**Calculated effective hole mass, band gap, effective electron mass and Poisson's ratio of crystals of three elements**

We look at 8 crystals of three elements. The table gives their effective hole mass, band gap, effective electron mass and Poisson's ratio. The values were calculated in VASP with optPBE-vdW.

```
crystal   structure  hole mass (mₑ)  band gap (eV)  electron mass (mₑ)  Poisson's ratio
CaPb3F8       Pm-3m           2.549            4.5               2.150           0.3405
Ca3PbF8       Pm-3m           2.326            5.1               1.129           0.3141
SnPb3O6          R3           1.265            1.5               0.702           0.2917
SiTeS          Ima2           1.073            1.0               0.546           0.2921
SiSbTe3         R-3           0.639            0.5               0.117           0.2643
Mg2TaN3        C2/m           0.515            1.2               0.414           0.2057
NaAlTe2       I-42d           0.484            2.1               0.215           0.3522
Sc2TeSe2        R3m           0.438            0.5               0.542           0.2396
```

Crystals with a higher Poisson's ratio mostly have a larger band gap as well. The trend fails for SiSbTe3 and Mg2TaN3. Their Poisson's ratio values are 0.2643 and 0.2057. Their band gap values are 0.5 eV and 1.2 eV. The band gap of SiSbTe3 is smaller, although its Poisson's ratio is higher.